## Crystals of space group P-4m2 compared by minimum optical phonon frequency and density

Here are 6 crystals of space group P-4m2, each with its minimum optical phonon frequency and density as calculated by MACE-MPA-0+D3(BJ). The calculations were run in MACE.

```
crystal  min. optical phonon at Γ (cm⁻¹)  density (g/cm³)
MgZnTe2                               46            4.635
Zn2TeSe                               49            5.461
Cd2TeSe                               29            5.626
ScTaO4                              -104            7.630
YTaO4                               -125            8.080
LaTaO4                              -143            8.599
```

No crystal here exceeds LaTaO4 in density, which reaches 8.599 g/cm³, and none falls below MgZnTe2, at 4.635 g/cm³. As a rule of thumb, the minimum optical phonon frequency runs against the density here. A crystal whose density is higher mostly has a minimum optical phonon frequency that is lower. One exception is Zn2TeSe. Its density of 5.461 g/cm³ is higher than the 4.635 g/cm³ of MgZnTe2, but its minimum optical phonon frequency, at 49 cm⁻¹, is higher than that of MgZnTe2, at 46 cm⁻¹. The table gives the phonon frequencies of the structure. Where a frequency appears with a minus sign, it is in fact imaginary, and the structure in this form is unstable.